Crystals that contain selenium: computed Fermi velocity and density of states near the Fermi level

Using GPAW at the PBEsol+D3(BJ) level, we obtain the Fermi velocity and density of states near the Fermi level of 7 crystals that contain selenium, listed in the table. A relaxation with PBEsol precedes these calculations and fixes the structures. We compute the mean atomic mass from the formula rather than from the simulations.

```
crystal           mean Fermi velocity (×10⁵ m/s)  DOS within 0.2 eV of the Fermi level (states/eV per atom)  mean atomic mass (u)
MgPbSeC (R3m)                               2.67                                                      0.252                 80.62
TlAgSe2 (R3m)                               3.38                                                      0.287                117.55
AuBiSe2 (P3m1)                              4.46                                                      0.258                140.97
InAgSe2 (R-3m)                              4.73                                                      0.373                 95.16
InCuSe2 (R-3m)                              4.94                                                      0.502                 84.08
InAuSe2 (R-3m)                              6.43                                                      0.505                117.43
GaInSe2 (P4/mmm)                            8.42                                                      0.388                 85.62
```

The Fermi velocity and the density of states near the Fermi level tend to move together: where the Fermi velocity is higher, the density of states near the Fermi level is usually higher too. AuBiSe2 departs from this tendency. Its Fermi velocity is higher than that of TlAgSe2 (4.46 ×10⁵ m/s against 3.38 ×10⁵ m/s), but its density of states near the Fermi level is lower (0.258 states/eV per atom against 0.287 states/eV per atom). The density of states near the Fermi level spans from 0.252 states/eV per atom for MgPbSeC to 0.505 states/eV per atom for InAuSe2. The density of states near the Fermi level changes direction within the series InCuSe2 0.502 states/eV per atom, InAgSe2 0.373 states/eV per atom, InAuSe2 0.505 states/eV per atom, in which one element descends its group.